## Calculated ionisation energy, electron affinity and minimum direct gap of films with (10-10) faces

Calculations with AM05 in SIESTA provided the ionisation energy, electron affinity and minimum direct gap of the 9 films with (10-10) faces in the table. The calculations used crystal structures that had been relaxed with PBEsol.

| crystal | crystal structure | film | ionisation energy (eV) | electron affinity (eV) | minimum direct gap (eV) |
|---|---|---|---|---|---|
| In6SbAs3P2(10-10) | P31m | 6.4 Å | 5.0 | 4.033 | 1.3 |
| Ga3AsP2(10-10) | – | 10 Å, As at the surface | 4.7 | 3.655 | 1.2 |
| AlSb(10-10) | wurtzite | 15.0 Å | 4.6 | 3.609 | 1.1 |
| GaP(10-10) | – | 10 Å, P at the surface | 5.1 | 3.720 | 1.5 |
| SiGe(10-10) | wurtzite | 10.1 Å, H-capped | 4.3 | 3.373 | 0.9 |
| BP(10-10) | wurtzite | 5.5 Å | 5.3 | 4.370 | 1.7 |
| BeO(10-10) | wurtzite | 4.7 Å | 7.4 | 1.439 | 6.0 |
| Ga3P2N(10-10) | – | 10 Å, N at the surface | 4.9 | 4.046 | 0.9 |
| AlP(10-10) | wurtzite | 16.7 Å | 5.4 | 3.707 | 1.9 |

Crystals with a larger minimum direct gap tend to have a higher ionisation energy, although not without exception. An exception is AlSb(10-10): its minimum direct gap is larger than that of Ga3P2N(10-10) (1.1 eV against 0.9 eV), yet its ionisation energy is lower (4.6 eV against 4.9 eV).